Volume per atom and density of crystals of three elements, calculated values

I calculated the volume per atom and density of 11 crystals of three elements with CHGNet 0.3.0+D3(BJ) in the chgnet package. The results are in the table. The mean atomic mass is not an output of the calculations but is fixed by the formula.

```
crystal           mean atomic mass (u)  volume per atom (Å³)  density (g/cm³)
TiGeO4 (P-42_1m)                 30.75                  10.0            5.082
ZnSeO4 (P2/c)                    34.72                  10.3            5.585
Si2GeN4 (P2_1/m)                 26.40                  11.1            3.955
ScAl2N3 (P3m1)                   23.49                  11.6            3.350
Ce2TiO6 (P-3m1)                  47.12                  12.0            6.507
AuHO (Aem2)                      71.33                  12.3            9.603
InAlN2 (P3m1)                    42.45                  13.0            5.425
CdSe2O5 (C2/c)                   43.79                  14.6            4.989
AlInP2 (P3m1)                    50.94                  22.3            3.786
Hg2GeSe4 (I-4)                  112.81                  26.4            7.090
In4Se3S (R3m)                    91.03                  28.3            5.346
```

On the whole, the volume per atom is larger where the mean atomic mass is higher. Compare TiGeO4 with ScAl2N3: mean atomic mass 30.75 u against 23.49 u, volume per atom 10.0 Å³ against 11.6 Å³. The mean atomic mass of TiGeO4 is higher, and still its volume per atom is smaller. Ce2TiO6 and InAlN2 do not fit the tendency either. With 47.12 u, the mean atomic mass of Ce2TiO6 is higher than the 42.45 u of InAlN2, but the volume per atom of Ce2TiO6 is smaller, at 12.0 Å³ against 13.0 Å³. Of the crystals in the table, In4Se3S has the largest volume per atom, 28.3 Å³, and TiGeO4 the smallest volume per atom, 10.0 Å³.